## Films with (111) faces: surface energy and work function

The table below has 9 films with (111) faces in it. The columns are surface energy and work function. None of it is measured. It all comes from PBE runs in GPAW 26.7.0.

| crystal | crystal structure | film | surface energy (J/m²) | work function (eV) |
|---|---|---|---|---|
| CoSi2(111) | fluorite | 18.6 Å | 1.5 | 5.086 |
| Ni(111) | fcc | 10.2 Å | 1.9 | 5.058 |
| Co(111) | Fd-3m | 13.2 Å | 2.4 | 4.996 |
| ZrIr3(111) | Cu3Au type | 11.5 Å | 2.4 | 4.736 |
| Tl2WCl6(111) | Fm-3m | 5.8 Å | 0.0 | 4.494 |
| Al3Ni(111) | Cu3Au type | 6.7 Å | 0.7 | 4.168 |
| Al2Pd(111) | antifluorite | 17.2 Å | 1.1 | 4.070 |
| LaSn3(111) | Cu3Au type | 8.3 Å | 0.5 | 3.760 |
| Sr3Ca(111) | Cu3Au type | 10.2 Å | 0.4 | 2.626 |

Now compare the surface energy with the work function. A higher surface energy mostly comes with a larger work function. Here's an exception. The surface energy of ZrIr3(111), 2.4 J/m², is higher than the 1.5 J/m² of CoSi2(111). Even so, the work function of ZrIr3(111) is smaller: 4.736 eV, where CoSi2(111) has 5.086 eV. Same thing with Al2Pd(111) and Tl2WCl6(111). Look at surface energy first. Al2Pd(111) is at 1.1 J/m² and Tl2WCl6(111) is at 0.0 J/m², so Al2Pd(111) has the higher surface energy. Now work function. Al2Pd(111) is at 4.070 eV and Tl2WCl6(111) is at 4.494 eV. So the work function of Al2Pd(111) is smaller.